Calculations with PBE in GPAW 26.7.0 with local orbitals gave the density of states near the Fermi level and work function of 13 films with (100) faces, which are listed in the table. All crystal structures came from an earlier relaxation with PBEsol.

\begin{tabular}{lrrrr}
\hline
crystal & crystal structure & film & DOS within 0.2 eV of the Fermi level (states/eV per atom) & work function (eV) \\
\hline
HgTe(100) & I-4m2 & 8.8 Å & 0.38 & 4.68 \\
Mn3CuAs2(100) & – & 7 Å, Cu at the surface & 0.66 & 4.27 \\
HfTiSi3Ge(100) & C2 & 6.5 Å & 0.54 & 4.13 \\
Co2C(100) & Pnnm & 10.8 Å & 1.16 & 4.09 \\
PtBi2(100) & I4/mmm & 5.1 Å & 0.53 & 3.93 \\
ZrPtGe2(100) & Pmn2\_1 & 6.1 Å & 0.48 & 4.36 \\
IrO2(100) & rutile & 4.5 Å & 0.89 & 6.03 \\
TiSi(100) & Pnma & 16.1 Å & 0.49 & 2.91 \\
W2Mo3(100) & C2/m & 12.8 Å & 0.74 & 4.09 \\
PtGe2(100) & Pnnm & 5.8 Å & 0.59 & 4.54 \\
MgGaN(100) & P4/nmm & 7.9 Å & 0.18 & 3.65 \\
OsB2(100) & Pmmn & 4.3 Å & 0.40 & 5.04 \\
Mn2As(100) & – & 7 Å, Mn at the surface & 0.72 & 4.07 \\
\hline
\end{tabular}

The density of states near the Fermi level was highest for Co2C(100) and lowest for MgGaN(100), with values of 1.16 states/eV per atom and 0.18 states/eV per atom. Across these crystals, the work function and the density of states near the Fermi level varied without any clear relation to each other. The work function was about the same for Co2C(100) (4.09 eV) and Mn2As(100) (4.07 eV), while the density of states near the Fermi level was not: 1.16 states/eV per atom for Co2C(100), 0.72 states/eV per atom for Mn2As(100).